### Calculated Debye temperature, shear modulus and mean nearest-neighbour distance for crystals of four elements

For 15 crystals of four elements, the table gives the Debye temperature, shear modulus and mean nearest-neighbour distance as calculated with MACE-MPA-0+D3(BJ) in MACE.

| crystal | structure | elastic Debye temperature (K) | shear modulus (GPa) | mean nearest-neighbour distance (Å) |
|---|---|---|---|---|
| Zr5HfSi2O16 | I-4m2 | 567.00 | 85.20 | 1.912 |
| BaCaSn2O6 | P4/mmm | 509.91 | 83.94 | 2.205 |
| SrSn2PbO6 | Pmm2 | 440.66 | 77.31 | 2.161 |
| La2LuAlO6 | C2/m | 424.10 | 66.37 | 2.032 |
| Sc2GaInO6 | P-6m2 | 511.97 | 62.81 | 2.044 |
| Cd2SiSnO6 | R3 | 396.57 | 47.76 | 1.929 |
| Sc2GaInO6 | Cm | 435.39 | 44.67 | 1.953 |
| KNaTa2O6 | R3 | 351.09 | 40.07 | 2.048 |
| AlGa2InS6 | Cm | 347.34 | 31.49 | 2.322 |
| AlIn2AsP2 | P3m1 | 297.38 | 29.77 | 2.495 |
| ScTaN2O | Cmmm | 303.54 | 28.79 | 1.946 |
| Sn4TeSeS6 | R3m | 258.07 | 25.39 | 2.617 |
| CdHgTeSe | P3m1 | 140.01 | 11.79 | 2.710 |
| InCdAgSe3 | Cm | 146.49 | 9.82 | 2.606 |
| AgBiPI | R3m | 122.42 | 8.76 | 2.814 |

A higher shear modulus mostly goes with a higher Debye temperature in this table. Against this tendency, SrSn2PbO6 has a higher shear modulus than Sc2GaInO6 (P-6m2) (77.31 GPa against 62.81 GPa) and still a lower Debye temperature (440.66 K against 511.97 K).

At the top of the range of Debye temperature is Zr5HfSi2O16 with 567.00 K. At the bottom is AgBiPI with 122.42 K. The 9 crystals that contain oxygen have a mean Debye temperature of 437.80 K. For the others, the mean is 218.62 K.